**Gap between filled and empty levels and maximum atomic spin moment for point defects in crystals that contain oxygen**

Here we collect 13 point defects in crystals that contain oxygen. For each one the table gives the gap between filled and empty levels and maximum atomic spin moment, calculated with HSE06 using the unnamed code.

| crystal | crystal structure | defect | gap between filled and empty levels (eV) | max. spin moment of an atom (μB) |
|---|---|---|---|---|
| Ba2LaRuO6 | R-3 | Se-doped, cell of 30 atoms | 1.5 | 1.9 |
| LiO | P6_3/mmc | close pair of Co dopants, cell of 72 atoms | 2.5 | 1.8 |
| SrRuTeO6 | P312 | Te interstitial, cell of 28 atoms | 1.2 | 1.3 |
| Sr3GeO5 | P-43m | Sr vacancy, cell of 35 atoms | 1.8 | 0.9 |
| Mg2V2O7 | C2/m | F-doped, cell of 33 atoms | 2.6 | 0.8 |
| SrTiO3 | I4/mcm | K-doped, cell of 40 atoms | 0.1 | 0.4 |
| CaTiGeO5 | C2/c | P-doped, cell of 32 atoms | 2.0 | 0.4 |
| YGaO3 | P6_3cm | Zn-doped, cell of 30 atoms | 1.1 | 0.2 |
| PbTiO3 | P2_1/m | Bi-doped, cell of 30 atoms | 1.3 | 0.2 |
| SiO2 | I-42d | Bi-doped, cell of 48 atoms | 1.7 | 0.2 |
| Zr3TiO8 | P-43m | Bi-doped, cell of 48 atoms | 1.3 | 0.2 |
| BeO | P4_2/mnm | Sb-doped, cell of 64 atoms | 2.0 | 0.2 |
| Sr2GeO4 | Ama2 | F-doped, cell of 42 atoms | 2.0 | 0.1 |

Sorting by gap between filled and empty levels does not bring any clear order into maximum atomic spin moment for this set.